**Point defects in crystals that contain oxygen: maximum gap near the Fermi level and substitution energy**

Listed here are 19 point defects in crystals that contain oxygen together with their maximum gap near the Fermi level and substitution energy, each obtained from an r2SCAN calculation in the unnamed plane-wave code.

```
crystal     crystal structure                                                                 defect  max. gap near the Fermi level (eV)  substitution energy (eV)
Ga3InO6                    Cm                                              F-doped, cell of 30 atoms                               2.307                     0.582
MgZn3O4                    Cm  Ga-doped, −2.4% biaxial strain in the (11-20) plane, cell of 32 atoms                               1.393                     0.247
MgO                 rock salt                                             Cr-doped, cell of 54 atoms                               1.979                     3.044
ScB3O6                     C2                                             Pb-doped, cell of 40 atoms                               3.118                     7.622
Ti3PbO7                P2_1/m                                             Sb-doped, cell of 44 atoms                               2.461                     1.283
CaSc2O4                  Cmcm                                             Na-doped, cell of 42 atoms                               3.427                     4.975
Y2Ti2O7                 Fd-3m                                              N-doped, cell of 44 atoms                               1.583                     5.383
CaMoO4                 I4_1/a                                              V-doped, cell of 48 atoms                               3.520                     1.371
Na7Al3O8                  P-1                                             Si-doped, cell of 36 atoms                               3.214                     1.576
InBiO3                    R3c                                             Ti-doped, cell of 40 atoms                               2.350                    -3.310
MgCr2O4              I4_1/amd                                             Cl-doped, cell of 28 atoms                               1.947                     4.773
TaNO                   P2_1/c                                             Zr-doped, cell of 24 atoms                               2.343                     0.568
MgO2                     Pa-3                                              B-doped, cell of 48 atoms                               2.334                     3.599
Sr4SnO6                  R-3c                                             In-doped, cell of 44 atoms                               3.671                     2.446
LaAlO3                   R-3c                                             Ag-doped, cell of 40 atoms                               2.977                    10.235
Ba2LaNbO6                C2/m                                              P-doped, cell of 40 atoms                               1.440                     6.676
Sc3Zn2InO8                 Cm                                             Ti-doped, cell of 28 atoms                               2.890                     1.600
Sr3Ti2O7               I4/mmm                                              S-doped, cell of 48 atoms                               1.885                     4.158
ThSeO                  P4/nmm                                             As-doped, cell of 24 atoms                               0.574                     2.625
```

The substitution energy is highest for Ag-doped LaAlO3 and lowest for Ti-doped InBiO3, with values of 10.235 eV and -3.310 eV. For the crystals listed, the maximum gap near the Fermi level and the substitution energy appear to be unrelated in any clear way.